# Computed mean nearest-neighbour distance, band gap and effective electron mass of crystals that contain oxygen

The mean nearest-neighbour distance, band gap and effective electron mass shown in the table for 10 crystals that contain oxygen are not measured but computed, using LDA as implemented in Quantum ESPRESSO 7.5.

| crystal | structure | mean nearest-neighbour distance (Å) | band gap (eV) | electron mass (mₑ) |
|---|---|---|---|---|
| SrSnO2 | P4mm | 2.2427 | 1.1 | 0.363 |
| BaSrHf2O6 | Fm-3m | 2.2072 | 3.7 | 0.443 |
| La2Ti3Ag2O10 | I4/mmm | 1.9773 | 1.3 | 0.562 |
| HfGeO4 | Pc | 1.8542 | 3.9 | 0.587 |
| SiO2 | Ima2 | 1.6040 | 5.7 | 0.615 |
| SrCaHf2O6 | Imm2 | 2.1153 | 4.2 | 0.642 |
| RbLaO2 | R-3m | 2.5510 | 3.2 | 0.649 |
| Al2GaCu3O6 | C2/m | 1.8511 | 1.8 | 0.657 |
| CO2 | P4_12_12 | 1.3622 | 6.5 | 0.855 |
| CO2 | I-42d | 1.3841 | 7.6 | 0.873 |

A general trend links the two properties, in that a larger band gap usually comes with a smaller mean nearest-neighbour distance. Compare SrCaHf2O6 with Al2GaCu3O6: SrCaHf2O6 has the larger band gap, 4.2 eV against 1.8 eV, while its mean nearest-neighbour distance of 2.1153 Å is larger than the 1.8511 Å of Al2GaCu3O6.

BaSrHf2O6 and La2Ti3Ag2O10 also do not follow the pattern, since BaSrHf2O6 has the larger band gap of the two, 3.7 eV to 1.3 eV, while its mean nearest-neighbour distance of 2.2072 Å is larger than the 1.9773 Å of La2Ti3Ag2O10. Of all the crystals in the table, CO2 (I-42d) has the largest band gap, at 7.6 eV, whereas SrSnO2 has the smallest band gap, at 1.1 eV.